## Distance to the site's neighbours and change in volume per atom of point defects in crystals that contain iridium

Using VASP 6.6.1 with LDA, we calculated the distance to the site's neighbours and change in volume per atom of 9 point defects in crystals that contain iridium. The table summarises these values.

```
crystal	crystal structure	defect	mean distance to neighbours (Å)	change in volume (%)
IrO2	Pa-3	25% Al	1.92	-3.6
LuIr	CsCl type	25% Sc	2.82	-2.6
V3Ir	Pm-3n	Fe-doped, cell of 32 atoms	2.57	-1.1
Ir3RuO8	C2/m	12.5% N	1.92	0.1
IrRu3O8	P2/m	12.5% N	1.90	0.3
Al8Co3Ir5	Amm2	20% Pd	2.58	0.5
Al6CuIrMo	I4mm	Au-doped, cell of 36 atoms	2.59	1.2
Ti2PtIrSi4	Pm	25% Hf, +1.5% biaxial strain in the (100) plane	2.82	1.6
Cr3Co3Ir2	P-6m2	Mo-doped, cell of 24 atoms	2.56	2.2
```

The distance to the site's neighbours of Fe-doped V3Ir (2.57 Å) is close to that of Mo-doped Cr3Co3Ir2 (2.56 Å). Their change in volume per atom, however, is quite different, -1.1 % for Fe-doped V3Ir and 2.2 % for Mo-doped Cr3Co3Ir2. The change in volume per atom does not follow the distance to the site's neighbours in any clear way across this table. If we separate out the 3 crystals that contain oxygen, their distance to the site's neighbours averages 1.91 Å. For the rest, the average is 2.66 Å.